Using VASP 6.6.1 with PBEsol, the band gap, density of states near the Fermi level, density and volume per atom were calculated for 13 crystals of space group P-3m1 that contain oxygen, and the results are collected below.

| crystal | band gap (eV) | DOS within 0.2 eV of the Fermi level (states/eV per atom) | density (g/cm³) | volume per atom (Å³) |
|---|---|---|---|---|
| Nb4BCO2 | 0.0 | 0.337 | 7.720 | 11.5 |
| Na2ZnGeO4 | 0.0 | 0.639 | 3.865 | 13.3 |
| MgHg2O3 | 0.0 | 0.228 | 10.407 | 12.6 |
| CdCu2SiO4 | 0.0 | 0.417 | 5.826 | 11.8 |
| ZnAg2SnO4 | 0.0 | 0.547 | 6.927 | 13.9 |
| HfTa2O6 | 0.0 | 0.284 | 11.522 | 10.2 |
| CdCo2SiO6 | 0.0 | 0.520 | 5.967 | 9.9 |
| Ti2O3 | 0.0 | 0.412 | 4.378 | 10.9 |
| Pb3SO2 | 0.0 | 0.028 | 9.609 | 19.7 |
| CdNi2SiO6 | 0.0 | 0.445 | 5.825 | 10.1 |
| GaTlAg2O4 | 0.0 | 0.219 | 8.306 | 13.8 |
| Ce2SO2 | 0.0 | 2.086 | 6.493 | 17.6 |
| Na2NiGeO4 | 0.0 | 0.529 | 3.959 | 12.7 |

Of all entries, the density is highest for HfTa2O6, at 11.522 g/cm³, and lowest for Na2ZnGeO4, at 3.865 g/cm³. As a rule, though not without exception, the crystals with a higher density of states near the Fermi level show a lower density.

The tendency does not hold for ZnAg2SnO4 compared with Ti2O3. Although the density of states near the Fermi level of ZnAg2SnO4 is higher, 0.547 states/eV per atom as opposed to 0.412 states/eV per atom, its density of 6.927 g/cm³ is higher than the 4.378 g/cm³ of Ti2O3. A further exception concerns Ce2SO2 and CdNi2SiO6. Ce2SO2 has the higher density of states near the Fermi level (2.086 states/eV per atom against 0.445 states/eV per atom), yet its density (6.493 g/cm³) is higher than that of CdNi2SiO6 (5.825 g/cm³). Band gaps calculated with PBEsol are usually smaller than measured values.